**How point defects in crystals that contain indium compare in change in volume per atom and distance to the site's neighbours**

The table below lists the change in volume per atom and distance to the site's neighbours of 13 point defects in crystals that contain indium, all calculated with r2SCAN+rVV10 in the unnamed plane-wave code.

```
crystal      crystal structure                                                               defect  change in volume (%)  mean distance to neighbours (Å)
Mg2AlIn                   P2/m                                           Si-doped, cell of 32 atoms                 −0.41                             3.09
Al3InAs3P                   Pm                                           Pb-doped, cell of 32 atoms                  2.52                             2.74
In5As2P2N                  R3m                                                             12.5% Se                  1.18                             2.70
Al2Ga3InSb6               P31m                                           Si-doped, cell of 36 atoms                  0.31                             2.64
InSe                  P6_3/mmc                                                               25% Re                −10.43                             2.43
Ba2In2O5                  Ima2                                            S-doped, cell of 36 atoms                  3.41                             2.42
Al3InBAs5                  R3m                                           Ga-doped, cell of 40 atoms                 −1.24                             2.41
AlIn3P4                  P-42m  Zn-doped, −2.4% biaxial strain in the (001) plane, cell of 32 atoms                 −0.06                             2.37
GaIn5N6                   P31m                                           Hg-doped, cell of 36 atoms                  0.56                             2.30
InO                     I4/mmm                                                               25% Pb                  9.41                             2.30
InN                   wurtzite                                           Re-doped, cell of 48 atoms                  0.33                             1.93
In2O3                      R3m                                           Ge-doped, cell of 35 atoms                 −1.76                             1.86
In2Ge2O7                 Fd-3m                                           Si-doped, cell of 44 atoms                 −1.15                             1.79
```

The distance to the site's neighbours and the change in volume per atom show no clear relation in this table. Between InSe with 25% Re, at −10.43 %, and InO with 25% Pb, at 9.41 %, lie the changes in volume per atom of all the other crystals. Similar distances to the site's neighbours do not guarantee similar changes in volume per atom. InSe with 25% Re has 2.43 Å and −10.43 %, while Ga-doped Al3InBAs5 has 2.41 Å and −1.24 %.